On the ionisation energy, minimum direct gap, electron affinity and surface energy of films that contain oxygen

This table collects calculated values of ionisation energy, minimum direct gap, electron affinity and surface energy for 15 films that contain oxygen. The calculations used PBEsol as implemented in SIESTA 5.4.2.

```
crystal        crystal structure    film  ionisation energy (eV)  minimum direct gap (eV)  electron affinity (eV)  surface energy (J/m²)
Nb2SeCO2(100)               P2_1  16.3 Å                     6.5                     0.74                   5.892                  0.433
PtGeO3(010)                   Cc   5.9 Å                     5.9                     0.42                   5.503                  1.427
BiVO4(110)              I4_1/amd   7.7 Å                     7.4                     2.25                   5.145                  0.619
SiO2(001)               P4_32_12   4.6 Å                     6.6                     1.61                   5.020                  1.469
GeO2(0001)                P3_221   9.5 Å                     8.1                     3.34                   4.909                  0.927
AlInO3(11-20)                R3c   5.2 Å                     6.5                     1.65                   4.803                  1.395
InAgO2(11-20)               R-3m   6.6 Å                     5.2                     0.60                   4.576                  1.030
TiO2(110)                   C2/m   3.6 Å                     7.3                     3.20                   4.158                  0.673
LuNbO4(001)                 P2/c  10.4 Å                     7.2                     3.29                   3.882                  1.150
ZrO2(100)               P4_2/mnm   7.4 Å                     7.3                     3.61                   3.835                  1.318
AlAgO2(11-20)           P6_3/mmc   7.2 Å                     5.3                     1.52                   3.825                  1.609
PbSO3(010)                P2_1/m   5.3 Å                     6.2                     3.35                   2.923                  0.424
LiAlO2(11-20)               R-3m   7.0 Å                     5.6                     3.18                   2.439                  2.473
Mg2SiO4(010)                Pbam   8.8 Å                     5.8                     3.69                   2.119                  2.004
LaScO3(001)                 Pnma  11.3 Å                     5.5                     3.63                   1.864                  1.319
```

On the whole, the crystals with the larger electron affinity are those with the smaller minimum direct gap. The tendency does not hold for GeO2(0001) and AlAgO2(11-20). Although the electron affinity is larger for GeO2(0001), at 4.909 eV compared with 3.825 eV, its minimum direct gap of 3.34 eV is larger than the 1.52 eV of AlAgO2(11-20). The tendency also fails for BiVO4(110) and InAgO2(11-20). The electron affinity is larger for BiVO4(110) (5.145 eV) than for InAgO2(11-20) (4.576 eV). The minimum direct gap, by contrast, is larger for BiVO4(110) (2.25 eV) than for InAgO2(11-20) (0.60 eV).